## Crystals of space group P6_3/mmc: computed formation energy, density of states near the Fermi level and volume per atom

The table below lists the formation energy, density of states near the Fermi level and volume per atom of 12 crystals of space group P6_3/mmc, calculated with revTPSS in VASP. The mean atomic mass in the table is not a result of the calculations but follows directly from the formula.

| crystal | formation energy (eV/atom) | mean atomic mass (u) | DOS within 0.2 eV of the Fermi level (states/eV per atom) | volume per atom (Å³) |
|---|---|---|---|---|
| Mo2AlC | -0.22 | 57.7 | 0.496 | 13.126 |
| Cr2AlC | -0.19 | 35.7 | 0.786 | 10.839 |
| GaMo2C | -0.21 | 68.4 | 0.551 | 13.061 |
| Nb2GaC | -0.62 | 66.9 | 0.422 | 14.377 |
| Cr3Pt | 0.05 | 87.8 | 1.175 | 12.297 |
| Ni2Si | -0.60 | 48.5 | 0.551 | 10.562 |
| Ni2Ge | -0.38 | 63.3 | 0.580 | 11.162 |
| HfC | -0.78 | 95.3 | 0.084 | 14.621 |
| TiC | -0.68 | 29.9 | 0.125 | 12.055 |
| InNi2 | -0.04 | 77.4 | 0.685 | 13.412 |
| Ni2Sn | -0.23 | 78.7 | 0.600 | 13.411 |
| V2AlC | -0.58 | 35.2 | 0.546 | 11.760 |

In terms of volume per atom, HfC comes out on top with 14.621 Å³, and Ni2Si at the bottom with 10.562 Å³. Mean atomic mass and volume per atom follow each other loosely: the crystals with a higher mean atomic mass are mostly those with a larger volume per atom. Exceptions exist, such as Cr3Pt compared with Nb2GaC. The mean atomic mass of Cr3Pt (87.8 u) is higher than that of Nb2GaC (66.9 u), but its volume per atom (12.297 Å³) is smaller than 14.377 Å³. The series Ni2Si 10.562 Å³, Ni2Ge 11.162 Å³, Ni2Sn 13.411 Å³ differs only in one element, taken from successive rows of the same group. The volume per atom rises steadily along it.